For 10 crystals that contain erbium, the formation energy and volume per atom were calculated with PBE, using VASP, and are listed below. The calculations do not determine the mean atomic mass, which the formula gives.

```
crystal             mean atomic mass (u)  formation energy (eV/atom)  volume per atom (Å³)
Ho2ErMn4Sn4 (Immm)                 108.3                       −0.25                 21.63
ErGaCo (Pnma)                       98.6                       −0.49                 17.26
Er2Ga8Co (P4/mmm)                   86.5                       −0.48                 17.95
Er3Co11C4 (P6/mmm)                  66.6                       −0.16                 11.39
Er3VBeS7 (P6_3)                     65.5                       −1.90                 19.58
ErNi4P4 (I4/m)                      58.4                       −0.56                 13.55
ErAl6Fe6 (Immm)                     51.1                       −0.39                 14.00
ErCr6Si6 (Cmcm)                     49.8                       −0.37                 13.31
ErCr4Al8 (I4/mmm)                   45.5                       −0.21                 15.41
ErCrB4 (Pbam)                       43.7                       −0.69                  9.60
```

The volume per atom ranges from 9.60 Å³ for ErCrB4 to 21.63 Å³ for Ho2ErMn4Sn4. Across the table, the volume per atom mostly increases with the mean atomic mass. Compared with ErCr4Al8, Er3Co11C4 has a higher mean atomic mass (66.6 u against 45.5 u) but a volume per atom that is smaller (11.39 Å³ against 15.41 Å³). This pair runs against the tendency. A further exception concerns ErGaCo and Er3VBeS7: ErGaCo has the higher mean atomic mass (98.6 u against 65.5 u), yet its volume per atom is smaller (17.26 Å³ against 19.58 Å³). The mean volume per atom is 12.77 Å³ among the 3 crystals that contain chromium and 16.48 Å³ among the others.